Change in volume per atom and distance to the site's neighbours computed for point defects in crystals that contain bismuth

This table contains calculated values of the change in volume per atom and distance to the site's neighbours for 9 point defects in crystals that contain bismuth. The calculations were made with PET-OMAD-S in UPET 0.3.1.

```
crystal     crystal structure                      defect  change in volume (%)  mean distance to neighbours (Å)
Ga5BiAs4                 Imm2  Se-doped, cell of 30 atoms                   0.8                             2.58
Ga2InBi2Sb               P3m1  Si-doped, cell of 24 atoms                   0.1                             2.74
Ga2BiSb                   R3m                      25% Te                   0.0                             2.77
Pd9Sn2Bi               P4/mmm                    12.5% Cd                  −0.2                             2.83
MgBi2O6              P4_2/mnm  Hf-doped, cell of 36 atoms                  −0.7                             2.08
GaBi              zinc blende  Sn-doped, cell of 32 atoms                  −0.7                             2.62
Bi3As5                    R3m                      20% Ge                  −1.1                             2.85
Ag3Bi              Cu3Au type  Cd-doped, cell of 32 atoms                  −1.4                             2.94
CaPbBi2                P4/mmm                      25% Ag                  −3.4                             3.38
```

CaPbBi2 with 25% Ag has the largest distance to the site's neighbours of the table, 3.38 Å, and Hf-doped MgBi2O6 the smallest, 2.08 Å. The distance to the site's neighbours mostly decreases as the change in volume per atom increases. Si-doped Ga2InBi2Sb does not follow this tendency. Compared with Hf-doped MgBi2O6, it has the larger change in volume per atom (0.1 % against −0.7 %), but the larger distance to the site's neighbours (2.74 Å against 2.08 Å).